**Formation energy, density, mean nearest-neighbour distance and density of states near the Fermi level of crystals that contain ruthenium**

This table holds the formation energy, density, mean nearest-neighbour distance and density of states near the Fermi level that I calculated for 19 crystals that contain ruthenium. The calculations were done with PBEsol in VASP 6.6.1.

```
crystal        structure  formation energy (eV/atom)  density (g/cm³)  mean nearest-neighbour distance (Å)  DOS within 0.2 eV of the Fermi level (states/eV per atom)
PtRu2W              Amm2                      -0.082             16.8                                2.631                                                       0.78
IrRu5WMo            Amm2                      -0.149             14.6                                2.667                                                       0.84
NiPtRu2             Pmmm                       0.112             14.5                                2.525                                                       1.43
Ta3NbRu4          I4/mmm                      -0.275             13.9                                2.700                                                       0.81
NbRu2        cubic Laves                      -0.019             10.8                                2.668                                                       1.19
CuRuMo2             P4mm                       0.226             10.6                                2.614                                                       1.01
CoCuRu              P3m1                       0.219             10.4                                2.489                                                       1.28
RuOsB4              Pmm2                      -0.281             10.3                                1.934                                                       0.21
Cu3Ru              P-6m2                       0.181             10.0                                2.540                                                       0.77
Ti2Al3IrRu4         P4mm                      -0.788              9.4                                2.587                                                       0.48
AlCuRu2           Pmn2_1                      -0.087              9.3                                2.583                                                       0.93
Nb2RuC          P6_3/mmc                      -0.378              9.2                                2.309                                                       0.62
Al3RhRu2          P4/mmm                      -0.807              8.1                                2.566                                                       0.61
NbRuCN             P-6m2                      -0.107              7.7                                2.034                                                       0.75
SrRu2SnO6           Imm2                      -1.484              7.1                                2.053                                                       0.64
Al2CuRu             Cmme                      -0.489              6.9                                2.533                                                       0.48
RuO2            I4_1/amd                      -0.945              6.2                                1.961                                                       0.67
Li2RuSb2            Cmcm                      -0.175              5.7                                2.737                                                       0.46
FeRuSi4             R-3m                      -0.366              5.4                                2.319                                                       0.55
```

In most cases I see a higher density go along with a higher density of states near the Fermi level. RuO2 and RuOsB4 are an exception. RuO2 has the higher density of states near the Fermi level (0.67 states/eV per atom against 0.21 states/eV per atom). Yet its density is lower, at 6.2 g/cm³ against 10.3 g/cm³. The largest value of density in this set, 16.8 g/cm³, is that of PtRu2W. The smallest, 5.4 g/cm³, is that of FeRuSi4. Although the density of states near the Fermi level of PtRu2W (0.78 states/eV per atom) is close to that of Cu3Ru (0.77 states/eV per atom), their densities differ clearly, at 16.8 g/cm³ and 10.0 g/cm³. Some of these crystals exist only on paper, and calculations like these do not show whether they can all be made.